# Results for films that contain strontium: ionisation energy, electron affinity and mean nearest-neighbour distance

Listed below are 6 films that contain strontium together with their ionisation energy, electron affinity and mean nearest-neighbour distance. Each value comes from a calculation with r2SCAN+D4 in the unnamed code.

```
crystal         crystal structure    film  ionisation energy (eV)  electron affinity (eV)  mean nearest-neighbour distance (Å)
Sr3SiO(001)                  Pnma   7.0 Å                    1.99                   1.673                                 2.59
Ba2Sr2P2O(100)             I4/mmm  12.1 Å                    2.24                   2.108                                 2.76
Sr2NF(001)                  Fd-3m   5.3 Å                    2.31                   1.470                                 2.48
SrZnO2(010)                  Pnma   5.0 Å                    4.09                   2.602                                 2.00
SrCu2O3(100)                 Pmmn   8.0 Å                    4.29                   4.158                                 1.98
Sr3Al2O6(101)              I4/mmm  11.0 Å                    4.60                   1.756                                 2.02
```

In most cases, a larger mean nearest-neighbour distance goes together with a lower ionisation energy. One exception: Ba2Sr2P2O(100) has a larger mean nearest-neighbour distance than Sr3SiO(001) (2.76 Å against 2.59 Å), while the ionisation energy of Ba2Sr2P2O(100) is higher (2.24 eV against 1.99 eV).